Band gap and volume per atom of crystals of space group P-4m2 that contain selenium

The table lists the band gap and volume per atom of 12 crystals of space group P-4m2 that contain selenium, calculated with PBE in VASP. The mean atomic mass is not a result of the calculations but follows from the formula.

| crystal | band gap (eV) | mean atomic mass (u) | volume per atom (Å³) |
|---|---|---|---|
| MgHgSe2 | 0.6 | 95.71 | 28.7 |
| ZnCdSe4S2 | 0.0 | 69.72 | 28.9 |
| Be4Se3 | 0.5 | 38.99 | 16.6 |
| BaCd3Se4 | 1.0 | 98.81 | 33.9 |
| Zn2SeS | 1.5 | 60.45 | 21.9 |
| Cd4Se | 0.0 | 105.72 | 28.3 |
| Nb2SnSe | 0.0 | 95.87 | 29.0 |
| Be2Se | 0.0 | 32.33 | 15.0 |
| ZnBeSe2 | 2.3 | 58.08 | 20.4 |
| Be3CdSe4 | 2.2 | 56.92 | 20.1 |
| Be3Se4 | 0.0 | 48.99 | 19.0 |
| As2Se | 0.0 | 76.27 | 23.1 |

- Crystals with a higher mean atomic mass mostly have a larger volume per atom as well.
- Compare Cd4Se with ZnCdSe4S2: Cd4Se has the higher mean atomic mass (105.72 u versus 69.72 u) but the smaller volume per atom (28.3 Å³ versus 28.9 Å³).
- Crystals that contain beryllium (5 of them) reach a mean volume per atom of 18.2 Å³, against 27.7 Å³ for the rest.